## Band gap, formation energy and lattice parameter a for a set of crystals of space group P4/nmm that contain sulfur

The following 15 crystals of space group P4/nmm that contain sulfur were calculated with PBE in VASP 6.6.1, and the table gives their band gap, formation energy and lattice parameter a.

```json
[
  {"crystal": "CsNaS", "band gap (eV)": 2.42, "formation energy (eV/atom)": -1.07, "a (Å)": 4.838},
  {"crystal": "FeSbAsS", "band gap (eV)": 0.00, "formation energy (eV/atom)": 0.17, "a (Å)": 4.443},
  {"crystal": "LiGdSO", "band gap (eV)": 2.54, "formation energy (eV/atom)": -2.43, "a (Å)": 3.880},
  {"crystal": "LiLaSO", "band gap (eV)": 3.17, "formation energy (eV/atom)": -2.49, "a (Å)": 4.021},
  {"crystal": "NaLaSO", "band gap (eV)": 3.14, "formation energy (eV/atom)": -2.32, "a (Å)": 4.123},
  {"crystal": "CeAsS", "band gap (eV)": 0.00, "formation energy (eV/atom)": -1.56, "a (Å)": 3.944},
  {"crystal": "LaCuSO", "band gap (eV)": 1.69, "formation energy (eV/atom)": -2.07, "a (Å)": 3.995},
  {"crystal": "YFeAsS", "band gap (eV)": 0.00, "formation energy (eV/atom)": -0.91, "a (Å)": 4.449},
  {"crystal": "LaAgSO", "band gap (eV)": 1.34, "formation energy (eV/atom)": -2.02, "a (Å)": 4.087},
  {"crystal": "ZrSiS", "band gap (eV)": 0.00, "formation energy (eV/atom)": -1.22, "a (Å)": 3.558},
  {"crystal": "GdSeS", "band gap (eV)": 0.00, "formation energy (eV/atom)": -1.69, "a (Å)": 4.002},
  {"crystal": "Bi4TeSO4", "band gap (eV)": 0.00, "formation energy (eV/atom)": -0.92, "a (Å)": 3.943},
  {"crystal": "ZrSO", "band gap (eV)": 0.79, "formation energy (eV/atom)": -2.49, "a (Å)": 3.611},
  {"crystal": "InFeAsS", "band gap (eV)": 0.00, "formation energy (eV/atom)": 0.04, "a (Å)": 4.997},
  {"crystal": "FeBiAsS", "band gap (eV)": 0.00, "formation energy (eV/atom)": 0.10, "a (Å)": 4.516}
]
```

Averaged over the 4 crystals that contain iron, the formation energy is −0.15 eV/atom, against −1.84 eV/atom for the remaining crystals. There is a tendency for the band gap to be smaller in crystals whose formation energy is higher, with some exceptions.

CsNaS and GdSeS do not follow this tendency. CsNaS has the higher formation energy (−1.07 eV/atom against −1.69 eV/atom), but its band gap (2.42 eV) is larger than that of GdSeS (0.00 eV). A further exception is NaLaSO. Its formation energy is higher than that of ZrSO (−2.32 eV/atom against −2.49 eV/atom), yet its band gap is larger (3.14 eV against 0.79 eV).